All the values in the table below come from calculations, not measurements: r2SCAN in VASP was used to work out the elastic constant C12, shear modulus, elastic constant C11 and volume per atom of 6 crystals of space group Fm-3m.

| crystal | C12 (GPa) | shear modulus (GPa) | C11 (GPa) | volume per atom (Å³) |
|---|---|---|---|---|
| AlMo3 | 206 | 69 | 272 | 15.340 |
| HfVF6 | 13 | 36 | 236 | 16.630 |
| Sr2FeRuO6 | 108 | 93 | 299 | 12.172 |
| Rb2PbCl6 | 11 | 7 | 21 | 30.113 |
| Cs2PtH6 | 11 | 6 | 21 | 20.135 |
| Ba2MnTeO6 | 97 | 69 | 199 | 13.881 |

There is a tendency here: the larger the volume per atom, the lower the shear modulus. It does not hold for every pair. Compare Rb2PbCl6 with Cs2PtH6. Although Rb2PbCl6 has the larger volume per atom of the two (30.113 Å³ and 20.135 Å³), its shear modulus of 7 GPa is higher than the 6 GPa of Cs2PtH6.